**Comparison of crystals of space group P2/c by calculated band gap, maximum zone-centre phonon frequency without LO shift and minimum optical phonon frequency**

Calculations with PBE in VASP were carried out for 9 crystals of space group P2/c. The resulting band gap, maximum zone-centre phonon frequency without LO shift and minimum optical phonon frequency are summarized in the table.

```
crystal   band gap (eV)  max. phonon at Γ, no LO shift (cm⁻¹)  min. optical phonon at Γ (cm⁻¹)
HfTiSi4            0.00                                396.63                           125.33
YTaO4              4.03                                787.98                           107.99
GdTaO4             3.34                                787.90                            96.95
CaMgZnN2           1.27                                547.46                            91.12
LuTaO4             4.34                                798.62                            85.64
NbBiO4             2.26                                717.69                            55.45
KSbSe2             1.13                                212.93                            25.83
TiWO4              0.00                                722.84                           -89.08
MgZnPbN2           0.00                                497.97                          -106.88
```

A mean band gap of 3.90 eV is obtained for the 3 crystals that contain tantalum, and one of 0.78 eV for the rest. In most cases, the maximum zone-centre phonon frequency without LO shift is higher where the band gap is larger. An exception to this tendency is provided by CaMgZnN2 and TiWO4: CaMgZnN2 has the larger band gap of the two (1.27 eV against 0.00 eV), yet its maximum zone-centre phonon frequency without LO shift (547.46 cm⁻¹) is lower than that of TiWO4 (722.84 cm⁻¹). A further exception is given by KSbSe2 and MgZnPbN2: KSbSe2 has the larger band gap (1.13 eV against 0.00 eV), yet its maximum zone-centre phonon frequency without LO shift of 212.93 cm⁻¹ is lower than that of MgZnPbN2 (497.97 cm⁻¹).

Imaginary frequencies are given as negative values in the table. Their presence shows that the structure is unstable in this form.